Calculations with WC in Elk provide the band gaps of 15 crystals of space group P3m1, which are set out in the table below. The geometries were not relaxed anew here, but taken from an earlier relaxation with PBEsol. Unlike the other columns, the mean atomic mass is not calculated but simply follows from the formula of each crystal.

```
crystal     mean atomic mass (u)  band gap (eV)
Al2GaP3                       36           1.43
TiNbCN                        42           0.00
HfMoPC                        79           0.00
AlGaSbAs                      73           0.00
Al2GaInP4                     45           1.05
TiSi5C6                       22           1.07
InAlN2                        42           0.92
Al2GaSb3                      81           0.45
Al2GaAs3                      58           1.01
HfSi5C6                       33           1.08
AlGaInSb3                     96           0.00
Hf2CoCuSn2                   119           0.00
HfMoCN                        75           0.00
YScAlN3                       34           0.26
Si3Sn                         51           0.00
```

Looking across the table, the band gap is mostly smaller where the mean atomic mass is higher, even if this does not hold for every pair of crystals. An exception can be seen in Al2GaSb3 compared with TiNbCN, since Al2GaSb3 has a higher mean atomic mass (81 u as opposed to 42 u) but a larger band gap (0.45 eV as opposed to 0.00 eV). Each step down the group in the series Al2GaP3 1.43 eV, Al2GaAs3 1.01 eV, Al2GaSb3 0.45 eV brings a decrease in the band gap.